For 15 crystals of space group Pm, the volume per atom and density were calculated with PBEsol in Quantum ESPRESSO. The results are given in the following table. The values of mean atomic mass were taken from the formulas and are not outputs of the calculations.

```
crystal      mean atomic mass (u)  volume per atom (Å³)  density (g/cm³)
GaIn3SbAs3                  95.09                  28.3             5.58
AlSb3As3P                   81.00                  23.0             5.84
Al4As3P                     45.46                  22.2             3.39
Zr4Al2SbP                   71.45                  19.1             6.22
TiW3Ge8                     98.37                  15.7            10.40
ZrNbRu2Si2                  73.74                  15.0             8.15
Zr3TiN2                     58.26                  14.8             6.54
NiPt3Si4                    94.53                  14.1            11.12
Ta3NbC2                    109.96                  13.7            13.36
CaZrTiPbO6                  48.24                  13.3             6.00
YAlGa2N4                    38.92                  12.6             5.14
Ta2NbVO8                    52.81                  11.3             7.75
NaAuH2O2                    42.33                  10.8             6.51
Ti4NbRuC3N3                 38.62                   9.9             6.50
InB3N4                      25.41                   8.6             4.89
```

As a rule, though not without exceptions, the crystals with the higher mean atomic mass are also those with the larger volume per atom. The tendency is not followed by Ta3NbC2 and Al4As3P. Here Ta3NbC2 has the higher mean atomic mass, 109.96 u compared with 45.46 u, while its volume per atom of 13.7 Å³ is smaller than the value of 22.2 Å³ for Al4As3P. GaIn3SbAs3 and NiPt3Si4 have almost equal mean atomic masses, 95.09 u and 94.53 u. Their volumes per atom, however, are clearly different: 28.3 Å³ and 14.1 Å³.